### Summary of Young's modulus and elastic constant C13 for crystals that contain arsenic

The table below lists the Young's modulus and elastic constant C13 of 12 crystals that contain arsenic, calculated at the MACE-MPA-0 level with MACE. Mean atomic masses are taken from the formulae rather than from the calculations.

| crystal | structure | Young's modulus (GPa) | mean atomic mass (u) | C13 (GPa) |
|---|---|---|---|---|
| Ti2Ru2AsP | P-6 | 223.6 | 67 | 150 |
| Al5As4P | I-4 | 98.6 | 47 | 72 |
| Al2AsP | R-3m | 112.3 | 40 | 68 |
| Al4AsP2N | R3m | 93.9 | 32 | 64 |
| Al4As3P | R3m | 97.0 | 45 | 54 |
| Al3B2Sb2As3 | R3m | 82.9 | 57 | 52 |
| ZnBePb2As4 | I-42m | 52.9 | 99 | 50 |
| SrTiNiAs2 | I-4m2 | 75.5 | 69 | 46 |
| AlTlAsP | P3m1 | 61.6 | 84 | 43 |
| GaIn2As2N | P3m1 | 69.8 | 77 | 39 |
| In5As4N | R3m | 53.0 | 89 | 39 |
| Ca3BAsO3 | P6_3/mmc | 97.4 | 32 | 22 |

There is a general tendency for the elastic constant C13 to be higher where the Young's modulus is higher. Ca3BAsO3 and ZnBePb2As4 are an exception: the Young's modulus of Ca3BAsO3 is higher (97.4 GPa against 52.9 GPa), but its elastic constant C13 of 22 GPa is lower than that of ZnBePb2As4 (50 GPa).

Ti2Ru2AsP shows the highest elastic constant C13 in the table, at 150 GPa, whilst Ca3BAsO3 shows the lowest, at 22 GPa. Averaged over the 6 crystals that contain phosphorus, the elastic constant C13 is 75 GPa. For the others the mean is 41 GPa.